## Crystals of four elements: volume per atom and density

This table summarizes volume per atom and density of 9 crystals of four elements, as computed at the HSE12 level with VASP 6.6.1. The mean atomic mass is not a calculated result but follows from the formula.

| crystal | structure | volume per atom (Å³) | mean atomic mass (u) | density (g/cm³) |
|---|---|---|---|---|
| CdAg2SnTe4 | I-42m | 33.92 | 119.66 | 5.9 |
| CdAg2GeTe4 | I-42m | 32.22 | 113.90 | 5.9 |
| CdAg2SiTe4 | I-42m | 31.54 | 108.33 | 5.7 |
| GaCdAsSe | R3m | 25.42 | 84.01 | 5.5 |
| MgGeSbAs | I2_12_12_1 | 27.53 | 73.40 | 4.4 |
| AlCdAsSe | R3m | 25.28 | 73.32 | 4.8 |
| Mg2SiSnAs4 | I-4 | 25.19 | 61.89 | 4.1 |
| Ba2ZrSnO6 | Fm-3m | 14.25 | 58.06 | 6.8 |
| MgGeAsP | I2_12_12_1 | 23.05 | 50.71 | 3.7 |

The largest volume per atom in the table belongs to CdAg2SnTe4 (33.92 Å³), the smallest to Ba2ZrSnO6 (14.25 Å³). Crystals with a larger volume per atom tend to have a higher mean atomic mass as well.

Compared with GaCdAsSe, MgGeSbAs has a larger volume per atom (27.53 Å³ versus 25.42 Å³) and yet a lower mean atomic mass (73.40 u versus 84.01 u). On average, volume per atom is 32.56 Å³ for the 3 crystals that contain tellurium and 23.45 Å³ for the rest.

As with any such calculation, the results leave open whether all of these crystals can be made. Several exist only on paper.